Computed ionisation energy and band gap for a set of films that contain gallium

The table below lists the ionisation energy and band gap of 8 films that contain gallium, calculated with rev-vdW-DF2 in VASP 6.6.1. All structures were first relaxed using PBEsol, and the present calculations were performed on these relaxed structures.

| crystal | crystal structure | film | ionisation energy (eV) | band gap (eV) |
|---|---|---|---|---|
| Ga2O3(0001) | R-3c | 6.7 Å | 7.5 | 3.11 |
| GaAlN2(11-20) | P3m1 | 9.4 Å | 6.0 | 2.27 |
| LuGaO3(001) | C2/m | 17.9 Å | 6.6 | 1.65 |
| GaP(110) | – | 10 Å, P at the surface | 5.5 | 0.92 |
| GaAs(110) | zinc blende | 12.1 Å | 5.0 | 0.87 |
| Sc2GaN3(10-10) | P-3m1 | 8.1 Å | 4.5 | 0.82 |
| AlGa2As3(100) | Imm2 | 10.1 Å | 5.2 | 0.74 |
| Y2ScGaN4(010) | Cm | 8.1 Å | 3.7 | 0.59 |

For most pairs of crystals in the table, the one with the higher ionisation energy also has the larger band gap. LuGaO3(001) and GaAlN2(11-20) go against this tendency. LuGaO3(001) has the higher ionisation energy of the two (6.6 eV against 6.0 eV). Yet its band gap is smaller: 1.65 eV against 2.27 eV. Taking separately the 3 crystals that contain nitrogen, one finds a mean ionisation energy of 4.7 eV for them and of 6.0 eV for the rest. Among the crystals in the table, Ga2O3(0001) has the highest ionisation energy, at 7.5 eV, and Y2ScGaN4(010) has the lowest ionisation energy, at 3.7 eV.